Calculations with PBEsol in FLEUR yield the band gaps of 10 crystals of space group C2/m that contain nitrogen, which the table collects. Before these calculations, the structures were relaxed with LDA. The column of mean atomic mass follows from the chemical formula and was not calculated.

| crystal | band gap (eV) | mean atomic mass (u) |
|---|---|---|
| VMo3N2 | 0.0 | 61.1 |
| Hf2W2N5 | 0.0 | 88.3 |
| CrMo3N2 | 0.0 | 61.3 |
| TaMo3N2 | 0.0 | 82.8 |
| WMo3N2 | 0.0 | 83.3 |
| Y6ScInN8 | 0.4 | 50.3 |
| YSc3In2N6 | 0.6 | 44.8 |
| Y6GaInN8 | 0.7 | 51.9 |
| Sc2InN3 | 0.8 | 41.1 |
| Sc3AlIn2N6 | 0.9 | 39.6 |

Taking the 5 crystals that contain indium as a group, their mean band gap is 0.7 eV, against 0.0 eV for all others. The band gap and the mean atomic mass mostly move in opposite directions: crystals with a larger band gap usually show a lower mean atomic mass. The tendency does not hold for Y6GaInN8 and Y6ScInN8. Although Y6GaInN8 has a larger band gap (0.7 eV, compared with 0.4 eV), its mean atomic mass is higher: 51.9 u against 50.3 u.